Calculated density of states near the Fermi level, surface energy, mean nearest-neighbour distance and net spin moment per atom for films that contain platinum

Here you will find 7 films that contain platinum, each with its density of states near the Fermi level, surface energy, mean nearest-neighbour distance and net spin moment per atom as calculated in the unnamed plane-wave code at the PBE level.

| crystal | crystal structure | film | DOS within 0.2 eV of the Fermi level (states/eV per atom) | surface energy (J/m²) | mean nearest-neighbour distance (Å) | net moment per atom (μB) |
|---|---|---|---|---|---|---|
| MnPt3(111) | Cu3Au type | 9.1 Å | 1.0 | 1.6 | 2.736 | 1.1 |
| FeHgPt2(110) | P4/mmm | 6.1 Å | 0.7 | 1.3 | 2.673 | 1.0 |
| Fe2PdPt(110) | Pmmm | 8.8 Å | 0.9 | 1.7 | 2.630 | 1.7 |
| NiPt(110) | P4/mmm | 5.8 Å | 1.8 | 2.1 | 2.598 | 0.6 |
| CoPt(11-20) | R-3m | 8.1 Å | 1.3 | 2.0 | 2.542 | 1.2 |
| Ni3Pt2(001) | C2/m | 12.6 Å | 1.5 | 2.1 | 2.534 | 0.6 |
| Fe3Co2Pt(100) | P2/m | 12.6 Å | 0.7 | 1.8 | 2.432 | 2.0 |

The mean nearest-neighbour distance ranges from 2.432 Å for Fe3Co2Pt(100) up to 2.736 Å for MnPt3(111). A larger mean nearest-neighbour distance tends to come with a lower surface energy in this table. NiPt(110) and Fe3Co2Pt(100) go against this: NiPt(110) has a mean nearest-neighbour distance of 2.598 Å and Fe3Co2Pt(100) one of 2.432 Å, but the surface energy is 2.1 J/m² for NiPt(110) and 1.8 J/m² for Fe3Co2Pt(100), so that of NiPt(110) is higher.